Estimated Vickers hardness and mean nearest-neighbour distance of crystals that contain phosphorus

This table gathers calculated values of the estimated Vickers hardness and mean nearest-neighbour distance for 7 crystals that contain phosphorus. All of them come from PBE+D3 calculations run in CP2K 2026.2.

| crystal | structure | estimated Vickers hardness (GPa) | mean nearest-neighbour distance (Å) |
|---|---|---|---|
| Ga4Sb3P | P-43m | 5 | 2.53 |
| AlIn2AsP2 | P3m1 | 5 | 2.49 |
| AlInAsP | P3m1 | 5 | 2.49 |
| AlGa2As2P | I-4m2 | 7 | 2.43 |
| Al3As2P | P3m1 | 7 | 2.42 |
| In2BP3 | I-4m2 | 6 | 2.32 |
| Al5GaAsPN4 | P3 | 11 | 1.99 |

For most pairs of crystals in the table, the one whose mean nearest-neighbour distance is larger has the lower estimated Vickers hardness. Not every pair fits the tendency. The mean nearest-neighbour distance of AlGa2As2P (2.43 Å) is larger than that of In2BP3 (2.32 Å), but the estimated Vickers hardness of AlGa2As2P, 7 GPa, is higher than the 6 GPa found for In2BP3. The largest mean nearest-neighbour distance in this set belongs to Ga4Sb3P (2.53 Å), and the smallest mean nearest-neighbour distance belongs to Al5GaAsPN4 (1.99 Å).